**Mean nearest-neighbour distance and density for a set of crystals that contain titanium**

Calculations with PET-OMat-S, carried out in UPET 0.3.1, yielded the mean nearest-neighbour distance and density of the 18 crystals that contain titanium shown in the table. The mean atomic mass is not a result of the calculations but follows from the chemical formula.

```
crystal             mean atomic mass (u)  mean nearest-neighbour distance (Å)  density (g/cm³)
TiB2 (P6/mmm)                         23                                1.962             4.49
TiSiN (Pmn2_1)                        30                                1.919             4.04
Ti2CN (Pmm2)                          30                                2.177             4.92
Ti8CN7 (Cmmm)                         31                                2.122             5.28
TiGe2O6 (C222)                        32                                1.760             2.94
TiAl2 (Immm)                          34                                2.765             3.46
HfTi2RuO8 (P422)                      42                                1.959             6.91
ZrTi3Si4 (Cmc2_1)                     43                                2.507             4.58
Ti2FeSeS3 (Cm)                        47                                2.359             4.86
ZrTi2NbSi4 (Pmm2)                     49                                2.624             5.07
TiMoSi3Ge (Amm2)                      50                                2.640             5.83
Zr3TiAl3Si (Pm)                       54                                2.840             4.92
TiFePbBiO6 (Imm2)                     62                                1.994             7.31
TiGa3 (Cu3Au type)                    64                                2.829             6.67
Ti2Nb2Cu5Ag (P4mm)                    71                                2.643             7.87
Ba2TiMnSb4 (I-4m2)                   108                                3.065             5.80
MgTiPt2 (P4/mmm)                     116                                2.755            12.11
TiWSn6 (C2/m)                        118                                2.946             8.60
```

In most cases, the mean nearest-neighbour distance is larger where the mean atomic mass is higher. An exception is formed by TiFePbBiO6 and TiAl2: TiFePbBiO6 has the higher mean atomic mass (62 u against 34 u), yet its mean nearest-neighbour distance is smaller (1.994 Å against 2.765 Å). The mean nearest-neighbour distance ranges from 1.760 Å for TiGe2O6 to 3.065 Å for Ba2TiMnSb4.